### Comparison of crystals with the Heusler structure by Fermi velocity, density of states near the Fermi level and net spin moment per atom

Runs with LDA in CP2K give the Fermi velocity, density of states near the Fermi level and net spin moment per atom of 6 crystals with the Heusler structure shown below. The crystal structures come from an earlier relaxation with PBE. The mean atomic mass is not a calculated result. It follows from the formula.

\begin{tabular}{lrrrr}
\hline
crystal & mean Fermi velocity (×10⁵ m/s) & mean atomic mass (u) & DOS within 0.2 eV of the Fermi level (states/eV per atom) & net moment per atom (μB) \\
\hline
VCo2Si & 1.883 & 49 & 0.987 & 0.7 \\
VCo2Pb & 1.485 & 94 & 1.025 & 0.7 \\
VCo2Sn & 1.623 & 72 & 0.983 & 0.7 \\
MnNi2Ge & 4.205 & 61 & 0.642 & 1.0 \\
Mn2CdHg & 4.520 & 106 & 0.548 & 0.0 \\
TiMnCo2 & 2.988 & 55 & 0.483 & 1.3 \\
\hline
\end{tabular}

A higher density of states near the Fermi level mostly comes with a lower Fermi velocity. Compare VCo2Si with VCo2Sn: the density of states near the Fermi level of VCo2Si is higher at 0.987 states/eV per atom (against 0.983 states/eV per atom), but its Fermi velocity of 1.883 ×10⁵ m/s is higher than the 1.623 ×10⁵ m/s of VCo2Sn. Averaged over the 3 crystals that contain vanadium, the Fermi velocity is 1.664 ×10⁵ m/s. The others average 3.904 ×10⁵ m/s. Of all entries, Mn2CdHg has the highest Fermi velocity, 4.520 ×10⁵ m/s, and VCo2Pb the lowest, 1.485 ×10⁵ m/s.